Table of crystals that contain zirconium with elastic constant C11 and Debye temperature

For 14 crystals that contain zirconium I ran PET-OMat-S calculations in UPET. The table gives the resulting elastic constant C11 and Debye temperature.

```
crystal	C11 (GPa)	elastic Debye temperature (K)
ZrCo2Si2 (I4/mmm)	285.7	541.32
Zr5HfN6 (P-6m2)	442.3	596.05
ZrCrN2 (P4/mmm)	370.2	654.04
ZrTi4N5 (R-3m)	447.8	774.51
ZrTaC2 (R-3m)	499.5	611.46
ZrRu (CsCl type)	343.5	381.58
ZrHfCrN3 (P3m1)	432.8	570.54
Zr5Sn3 (P6_3/mcm)	179.2	299.15
ZrTiSiN (R3m)	218.0	389.12
ZrTi2WC4 (R-3m)	496.9	704.14
ZrTa2N3 (P-3m1)	400.2	384.06
Zr3Hf2C5 (R-3m)	436.4	597.26
ZrN (NiAs type)	439.8	631.73
Ba2ZrTe4 (I4/mmm)	65.3	152.29
```

ZrTaC2 has the highest elastic constant C11 in the table, 499.5 GPa. Ba2ZrTe4 has the lowest, 65.3 GPa. A higher elastic constant C11 tends to go with a higher Debye temperature, though not in every case.

One exception: Zr5HfN6 has a higher elastic constant C11 than ZrCrN2, 442.3 GPa against 370.2 GPa, but its Debye temperature is lower, 596.05 K against 654.04 K. A further case is ZrTaC2 and ZrTi4N5. ZrTaC2 has a higher elastic constant C11 than ZrTi4N5 (499.5 GPa vs. 447.8 GPa), while its Debye temperature is lower (611.46 K vs. 774.51 K). I split the table: 3 crystals contain carbon, with a mean elastic constant C11 of 477.6 GPa. The rest have a mean of 329.5 GPa. Whether each of these crystals can be made is open. Calculations of this kind do not answer it, and some crystals are purely theoretical.